### Crystals that contain sulfur: calculated density and volume per atom

Calculated density and volume per atom of 8 crystals that contain sulfur are collected in the table. All values were obtained with PBE in VASP.

```
crystal  structure  density (g/cm³)  volume per atom (Å³)
Na4AgS3         P1             1.98                  31.1
Bi3S        P4/mmm            10.02                  27.3
Cd3S2        Pm-3m             4.88                  27.3
BiSbS4      I4_1/a             5.07                  25.1
CaMg3S4     I4/mmm             2.59                  19.4
ZnSb2S6      Fm-3m             4.80                  19.3
PdS2      fluorite             5.32                  17.7
Li2S3        P-62m             2.26                  16.2
```

The volume per atom is largest for Na4AgS3 (31.1 Å³) and smallest for Li2S3 (16.2 Å³). In this table, the volume per atom and the density vary largely independently of each other. The density is obtained as mean atomic mass over volume per atom. For masses in u and volumes in Å³, the factor 1.6605 converts the result to g/cm³.